Calculated maximum atomic spin moments of crystals of space group P3m1 that contain nickel

The maximum atomic spin moments of 14 crystals of space group P3m1 that contain nickel are given below. These values come from calculations with PBEsol in FLEUR. The mean atomic masses require no calculation. They are taken from the formulas.

```
crystal    mean atomic mass (u)  max. spin moment of an atom (μB)
NiPtRh2                     115                               0.6
NiCuRh                       75                               0.7
Co3NiSiPb                    78                               0.9
CoNi2Ru                      69                               1.4
CoNiRu2                      80                               1.5
InCoNi                       77                               1.6
CoNiCu                       60                               1.6
CoNi2Cu3                     61                               1.6
Co4NiRh                      66                               1.8
CoNiPt                      104                               1.9
Co5Ni2Pt3                   100                               1.9
FeCo4Ni                      58                               2.3
Fe2NiPt                      91                               2.7
MnFeNi9Pt                    70                               3.2
```

Plotting the maximum atomic spin moment against the mean atomic mass would give a scattered picture. In this table the two show no clear connection.